### Crystals of space group R32, calculated birefringence, bulk modulus and refractive index

Below are the calculated birefringence, bulk modulus and refractive index of 8 crystals of space group R32. All values were obtained with PBEsol in VASP.

```
crystal  birefringence, extraordinary less ordinary index  bulk modulus (GPa)  long-wavelength refractive index
YGaO3                                             −0.0796               173.0                              2.11
ScInO3                                            −0.0830               176.4                              2.18
YAlO3                                             −0.0806               182.4                              1.99
YInO3                                             −0.0710               156.6                              2.12
MgSiO3                                             0.0097               216.0                              1.81
MgGeO3                                             0.0358               185.2                              1.95
MgHfO3                                             0.0399               166.5                              2.00
ZnSiO3                                            −0.0519               231.2                              1.98
```

At 231.2 GPa, the bulk modulus of ZnSiO3 is the highest in the set. That of YInO3, 156.6 GPa, is the lowest. In most cases, a higher bulk modulus goes with a lower refractive index. The tendency does not hold for ScInO3 and MgHfO3. The bulk modulus of ScInO3 is higher, 176.4 GPa against 166.5 GPa, but its refractive index, 2.18, is higher than that of MgHfO3, 2.00. The mean bulk modulus is 170.7 GPa among the 3 crystals that contain yttrium and 195.1 GPa among the others. Down one group of the periodic table, the series YAlO3 182.4 GPa, YGaO3 173.0 GPa, YInO3 156.6 GPa shows a bulk modulus that falls step by step.